For 9 crystals that contain niobium, we calculated the volume per atom and density with vdW-DF-cx in VASP, and the results are collected below.

| crystal | structure | volume per atom (Å³) | density (g/cm³) |
|---|---|---|---|
| TaNbAl10 | P312 | 16.143 | 4.7 |
| NbCu3Se4 | P-43m | 21.992 | 5.7 |
| BaNbO3 | cubic perovskite | 13.856 | 6.7 |
| NbWSe2S2 | P-6m2 | 19.465 | 7.1 |
| Zr2Nb2CN3 | R-3m | 11.437 | 7.7 |
| NbN | P-62m | 11.312 | 7.8 |
| NbN | WC type | 10.713 | 8.3 |
| Zr2HfNbN4 | P-6m2 | 11.395 | 9.3 |
| NbV3W2C3 | R3 | 11.798 | 10.2 |

A larger volume per atom tends to go with a lower density, although not in every case. This does not hold for NbV3W2C3 and NbN (P-62m). The volume per atom of NbV3W2C3 is larger (11.798 Å³ against 11.312 Å³), but its density of 10.2 g/cm³ is higher than the 7.8 g/cm³ of NbN (P-62m). Why is NbV3W2C3 denser than NbN (P-62m) when its volume per atom is larger? Its average atomic mass is 72 u, against 53 u for NbN (P-62m), and that is what decides it. NbV3W2C3 has the highest density in the table, at 10.2 g/cm³, while TaNbAl10 has the lowest density, at 4.7 g/cm³.